Results for crystals of space group I-4m2: formation energy and volume per atom

The table lists the formation energy and volume per atom of 13 crystals of space group I-4m2, calculated with MACE-MPA-0+D3(BJ) in MACE 0.3.16. The calculations do not produce the mean atomic mass. It comes directly from the chemical formula. These results do not establish that every crystal listed can be synthesised. Some are known only as calculated structures.

\begin{tabular}{lrrr}
\hline
crystal & formation energy (eV/atom) & volume per atom (Å³) & mean atomic mass (u) \\
\hline
Hg5SeS4 & -0.202 & 26.8 & 121 \\
Zn4CdSe5 & -0.661 & 23.9 & 77 \\
Pb2CO2 & 0.122 & 16.8 & 92 \\
RbScH4 & -0.261 & 15.7 & 22 \\
BaCaCu4O4 & -1.426 & 14.9 & 50 \\
AlIn2N3 & -0.488 & 13.6 & 50 \\
ZrTiO4 & -3.336 & 13.2 & 34 \\
ZrHfSiPbO8 & -2.708 & 12.6 & 53 \\
TaAlO4 & -3.066 & 11.6 & 45 \\
Hf2TiSiO8 & -3.412 & 11.6 & 47 \\
Hf2SiGeO8 & -3.132 & 11.3 & 49 \\
AlGa2N3 & -0.932 & 11.1 & 35 \\
HfSi2SnO8 & -2.878 & 10.8 & 40 \\
\hline
\end{tabular}

Of all entries, Hg5SeS4 reaches the largest volume per atom (26.8 Å³), while HfSi2SnO8 shows the smallest (10.8 Å³). A higher formation energy tends to go with a larger volume per atom in this table. The tendency does not hold between AlGa2N3 and ZrTiO4: the formation energy is -0.932 eV/atom for AlGa2N3 and -3.336 eV/atom for ZrTiO4, but the volume per atom is 11.1 Å³ for AlGa2N3 and 13.2 Å³ for ZrTiO4, so AlGa2N3 has the smaller volume per atom. The 8 crystals that contain oxygen have a mean volume per atom of 12.8 Å³, the others a mean of 18.2 Å³.